Table of band gaps for crystals that contain chlorine

The table lists band gaps for 18 crystals that contain chlorine, calculated with PBEsol in FLEUR. Relaxation of the structures was done earlier, with PBE+D3(BJ). The mean atomic mass is fixed by the formula and is not a result of the runs.

```
crystal            band gap (eV)  mean atomic mass (u)
MgCl2 (CdI2 type)          5.372                  31.7
AlCl3 (C2/m)               5.046                  33.3
CaMgCl4 (C2/m)             4.915                  34.4
Zr2Br5Cl3 (P1)             2.751                  68.8
NaBiCl4 (C2/m)             2.623                  62.3
AlAuCl4 (C2/m)             1.379                  61.0
ZnPbNCl (P3m1)             1.337                  80.5
LiAuICl (Pmm2)             1.185                  91.6
NiCl2 (R-3m)               0.865                  43.2
InAuCl4 (C2/m)             0.826                  75.6
NaAuICl (Pmm2)             0.736                  95.6
NbBiCl (P3m1)              0.000                 112.4
TaSbCl (P3m1)              0.000                 112.7
CuSbI2Cl2 (P3m1)           0.000                  85.0
CuCl2 (fluorite)           0.000                  44.8
Zn2NCl (P3m1)              0.000                  45.1
CuAuICl (Pmm2)             0.000                 105.7
PrBiTe2Cl2 (P4mm)          0.000                 112.7
```

- Band gap averages 0.000 eV over the 3 crystals that contain copper and 1.802 eV over the remaining ones.
- A larger band gap generally goes with a lower mean atomic mass here, though not in every case.
- Compare LiAuICl and CuCl2. LiAuICl has a larger band gap (1.185 eV vs 0.000 eV), but its mean atomic mass is higher: 91.6 u vs 44.8 u.
- Zr2Br5Cl3 is another exception: its band gap is larger than that of NiCl2 (2.751 eV against 0.865 eV), yet its mean atomic mass is higher (68.8 u against 43.2 u).

Measured band gaps are usually larger than those from PBEsol.